**Crystals that contain lead: density of states near the Fermi level, mean nearest-neighbour distance, formation energy and density**

For 12 crystals that contain lead, the density of states near the Fermi level, mean nearest-neighbour distance, formation energy and density were calculated with AM05 using SIESTA 5.4.2, and the results are given below.

```
crystal     structure  DOS within 0.2 eV of the Fermi level (states/eV per atom)  mean nearest-neighbour distance (Å)  formation energy (eV/atom)  density (g/cm³)
PbC              R-3m                                                       0.34                                 1.92                       1.065             8.49
Ge5SnPb4          I-4                                                       0.13                                 2.72                       0.213             6.83
SiSn5Pb4          R3m                                                       0.21                                 2.84                       0.201             6.60
PbBi3              Cm                                                       0.63                                 3.13                       0.080            10.13
CdCu2PbTe4      I-42m                                                       0.28                                 2.66                      -0.033             6.36
SnPbSbCl         Amm2                                                       0.33                                 3.02                      -0.270             6.68
Rh3Pb2S2         R-3m                                                       0.53                                 2.47                      -0.350             9.93
Sc2Pb        P6_3/mmc                                                       1.63                                 2.98                      -0.398             7.15
SrSn2PbSe6       Imm2                                                       0.32                                 2.80                      -0.625             5.78
BaPb             Cmcm                                                       0.37                                 3.39                      -0.665             7.05
BaRu2PbO6        Imm2                                                       0.57                                 2.12                      -1.439             8.51
TaRuPb2O6        Pmm2                                                       0.34                                 2.12                      -1.683            10.27
```

The density of states near the Fermi level and the density tend to rise together: a higher density of states near the Fermi level usually goes with a higher density. Sc2Pb departs from this pattern relative to TaRuPb2O6. Its density of states near the Fermi level is higher, 1.63 states/eV per atom against 0.34 states/eV per atom, while its density is lower, 7.15 g/cm³ against 10.27 g/cm³.

The 4 crystals that contain tin have a mean density of 6.47 g/cm³, the others one of 8.49 g/cm³. Of all entries, TaRuPb2O6 has the highest density (10.27 g/cm³) and SrSn2PbSe6 the lowest (5.78 g/cm³).